# Table of minimum direct gap and volume per atom for crystals that contain tin

I used SIESTA 5.4.2 with revPBE+D3 to calculate the minimum direct gap and volume per atom of 6 crystals that contain tin. The table collects the results. I did not calculate the mean atomic mass. It follows directly from the formula of each crystal.

| crystal | minimum direct gap (eV) | mean atomic mass (u) | volume per atom (Å³) |
|---|---|---|---|
| CdSnO2 (P4/nmm) | 1.48 | 65.78 | 16.2 |
| ZnSnO2 (P4/nmm) | 1.41 | 54.02 | 14.7 |
| SrSnO3 (Imma) | 1.52 | 50.87 | 14.0 |
| MgSnO2 (P4/nmm) | 1.84 | 43.75 | 15.2 |
| SnO2 (rutile) | 0.27 | 50.24 | 12.8 |
| GeSnO4 (I4_1md) | 0.36 | 42.56 | 11.4 |

The volume per atom tends to grow with the minimum direct gap, with some exceptions. One deviation concerns SrSnO3 and CdSnO2: with 1.52 eV against 1.48 eV, SrSnO3 has the larger minimum direct gap, yet its volume per atom, 14.0 Å³, is smaller than the 16.2 Å³ of CdSnO2. The volume per atom ranges from 11.4 Å³ for GeSnO4 to 16.2 Å³ for CdSnO2.